**Crystals of four elements, calculated formation energy, estimated Vickers hardness and volume per atom**

Below are the calculated formation energy, estimated Vickers hardness and volume per atom of 15 crystals of four elements. All values were obtained with PET-MAD-S 1.6 in UPET.

| crystal | structure | formation energy (eV/atom) | estimated Vickers hardness (GPa) | volume per atom (Å³) |
|---|---|---|---|---|
| AlGaIn2Sb4 | Pmm2 | -0.23 | 3.51 | 32.023 |
| In5SbAs3P | R3m | -0.33 | 3.66 | 29.067 |
| Al2In2SbAs3 | Pmm2 | -0.40 | 4.38 | 27.057 |
| Ga2In2SbAs3 | Pmm2 | -0.33 | 4.54 | 27.056 |
| GaIn5SbP5 | Pmm2 | -0.33 | 4.45 | 26.094 |
| Al2In4As5P | P3m1 | -0.43 | 4.60 | 26.067 |
| Al2GaIn4As7 | C2 | -0.44 | 4.74 | 25.877 |
| Ga4SbAs2P | P3m1 | -0.36 | 5.97 | 23.605 |
| Al5InAs5P | Pm | -0.58 | 5.67 | 23.353 |
| In3BAs2P2 | Cm | -0.13 | 4.20 | 22.794 |
| Ga5SbAsP3 | R3m | -0.40 | 6.38 | 22.328 |
| Al3GaIn2P6 | Cm | -0.56 | 6.07 | 22.123 |
| GaBSbAs | Pmm2 | 0.08 | 8.20 | 20.384 |
| AlGa4BN6 | P3m1 | -0.75 | 11.60 | 10.325 |
| Si3GeSn2N8 | R3m | -0.44 | 23.74 | 10.097 |

The estimated Vickers hardness ranges from 3.51 GPa for AlGaIn2Sb4 to 23.74 GPa for Si3GeSn2N8. Across the table, the volume per atom generally falls as the estimated Vickers hardness rises. The tendency does not hold for Al2In4As5P and In3BAs2P2. The estimated Vickers hardness of Al2In4As5P is higher, 4.60 GPa against 4.20 GPa, but its volume per atom, 26.067 Å³, is larger than that of In3BAs2P2, 22.794 Å³. The 10 crystals that contain indium have a mean estimated Vickers hardness of 4.58 GPa, the others one of 11.18 GPa.

These calculations do not establish whether all of the crystals can be made. Some of them exist only on paper.